For 7 sheets that contain selenium, the table gives the layer spacing, mean nearest-neighbour distance and energy above the bulk as calculated with CHGNet 0.3.0+D3(BJ) in the chgnet package.

| crystal | form | layer spacing (Å) | mean nearest-neighbour distance (Å) | energy above the bulk (J/m²) |
|---|---|---|---|---|
| BiSbSe3 | 2 layers | 9.1607 | 2.797 | 0.47 |
| HfSe2 | 3 layers | 6.1122 | 2.661 | 0.46 |
| SnSeS | 4 layers | 5.8396 | 2.632 | 0.42 |
| MoSe2 | 2 layers | 6.3540 | 2.533 | 0.55 |
| MoSeS | 3 layers | 6.2033 | 2.450 | 0.52 |
| Al2SeS | 3 layers | 7.8421 | 2.378 | 0.60 |
| SiSeS | 4 layers | 5.9878 | 2.353 | 0.41 |

The energy above the bulk and the layer spacing tend to increase together across the table. A counterexample is MoSe2, whose energy above the bulk of 0.55 J/m² is higher than the 0.47 J/m² of BiSbSe3, while its layer spacing, 6.3540 Å, is smaller than the 9.1607 Å found for BiSbSe3. In the table, the largest layer spacing belongs to BiSbSe3 (9.1607 Å) and the smallest layer spacing to SnSeS (5.8396 Å).